## Calculated maximum zone-centre phonon frequency without LO shift, minimum optical phonon frequency and density of crystals that contain scandium

We calculated the maximum zone-centre phonon frequency without LO shift, minimum optical phonon frequency and density for 9 crystals that contain scandium with PBE+D3(BJ) in VASP 6.6.1. The results are given in the table.

```
crystal    structure  max. phonon at Γ, no LO shift (cm⁻¹)  min. optical phonon at Γ (cm⁻¹)  density (g/cm³)
ScNbBr2N2       Pmm2                                   646                            −87.2            4.538
ScGaTeSe2        R3m                                   268                            −44.9            5.591
ScNbSe4        P-6m2                                   280                             16.9            5.644
LaScTe3         P3m1                                   268                             17.9            4.971
ScAgI4          P2/m                                   231                             24.5            5.370
ScBiTe2S         R3m                                   244                             40.3            6.546
ScAsTe2Se        R3m                                   255                             49.6            5.903
Sc2TeSe2         R3m                                   279                             63.0            5.056
Sc2Se3          R-3m                                   293                             68.1            4.663
```

In this set, the density ranged from 4.538 g/cm³ for ScNbBr2N2 to 6.546 g/cm³ for ScBiTe2S. The table showed a tendency for the maximum zone-centre phonon frequency without LO shift to be lower in crystals whose density was higher. For ScNbSe4 compared with LaScTe3, the tendency was reversed. The density was 5.644 g/cm³ against 4.971 g/cm³, while the maximum zone-centre phonon frequency without LO shift was 280 cm⁻¹ against 268 cm⁻¹, so ScNbSe4 had the higher density and still the higher maximum zone-centre phonon frequency without LO shift.

Some phonon frequencies in the table were given with a minus sign. By convention this marked them as imaginary, and an imaginary frequency showed that the structure was not stable in this form.